## Computed density and volume per atom for crystals that contain nitrogen

Below are 12 crystals that contain nitrogen. Their density and volume per atom were calculated with CHGNet 0.3.0. The program was the chgnet package. Unlike the other values, the mean atomic mass is fixed by the formula.

```
crystal     structure  mean atomic mass (u)  density (g/cm³)  volume per atom (Å³)
AlB2N3             Cc                    15            2.734                 9.172
Al2B3N5           R3m                    16            3.384                 7.675
LiSiNO         Pca2_1                    16            2.697                10.011
Si3Ge3N8           Pm                    30            4.195                11.710
AlGa2N3         I-4m2                    35            5.088                11.338
Sc2AlIn3N6         P1                    45            5.153                14.645
HfTi3Nb2N6       P3m1                    49            7.874                10.403
MoN          P6_3/mmc                    55            8.913                10.243
Ga2AsN            R3m                    57            5.461                17.359
TiTaWN3            Cm                    76           12.062                10.432
In2AsN          P-4m2                    80            5.951                22.224
HfPbN2         P4/nmm                   103           10.213                16.817
```

The largest volume per atom in the table belongs to In2AsN, at 22.224 Å³. The smallest belongs to Al2B3N5, at 7.675 Å³. As a rule, a higher mean atomic mass goes with a larger volume per atom in this table. Compare MoN with Si3Ge3N8. MoN has a mean atomic mass of 55 u, Si3Ge3N8 one of 30 u. Still, MoN has a smaller volume per atom, with 10.243 Å³ against 11.710 Å³.